The minimum direct gap, ionisation energy and electron affinity of films with (10-10) faces as calculated

I used GPAW with LDA to calculate the minimum direct gap, ionisation energy and electron affinity of 16 films with (10-10) faces. The table collects the results. For the structures I relied on a prior relaxation with PBEsol.

```
crystal                crystal structure                     film  minimum direct gap (eV)  ionisation energy (eV)  electron affinity (eV)
SiO2(10-10)                       P3_121                   10.0 Å                     3.99                   8.008                     4.0
MgO(10-10)                             –  14 Å, Mg at the surface                     2.94                   5.794                     3.0
Al5GaN6(10-10)                         –   9 Å, Al at the surface                     2.86                   6.144                     3.3
SiC(10-10)                        P6_3mc         10.7 Å, H-capped                     2.50                   5.148                     2.6
GaN(10-10)                      wurtzite                    8.3 Å                     1.80                   6.035                     4.3
Al4As3P(10-10)                         –   14 Å, P at the surface                     1.66                   5.560                     4.0
GaP(10-10)                      wurtzite                   13.3 Å                     1.48                   5.367                     4.1
Mg2Zn3SnO6(10-10)                      –  10 Å, Sn at the surface                     1.37                   5.588                     4.4
Ca2HN(10-10)                       P-3m1                    9.0 Å                     1.25                   2.751                     1.5
Al2Ga2In2As3P3(10-10)                  –    7 Å, P at the surface                     1.17                   5.472                     4.3
CdTe(10-10)                     wurtzite                   11.9 Å                     1.11                   5.461                     4.3
Al4As3N(10-10)                         –   14 Å, N at the surface                     0.82                   5.002                     4.2
Al4SbAs3(10-10)                        –  14 Å, Sb at the surface                     0.77                   4.484                     3.9
GeSn(10-10)                     wurtzite          7.5 Å, H-capped                     0.74                   4.645                     3.9
HgS(10-10)                        P6_3mc                    3.6 Å                     0.68                   5.100                     4.4
AlIn3N4(10-10)                         –  12 Å, Al at the surface                     0.54                   5.533                     5.0
```

The ionisation energy ranges from 2.751 eV for Ca2HN(10-10) to 8.008 eV for SiO2(10-10). As a rule, the minimum direct gap and the ionisation energy rise together in this table, though not in every case.

The tendency does not hold for Ca2HN(10-10) and AlIn3N4(10-10). The minimum direct gap of Ca2HN(10-10) is larger (1.25 eV against 0.54 eV), but its ionisation energy (2.751 eV) is lower than that of AlIn3N4(10-10) (5.533 eV). Separating out the 3 crystals that contain oxygen gives a mean ionisation energy of 6.463 eV for them and 5.131 eV for the rest.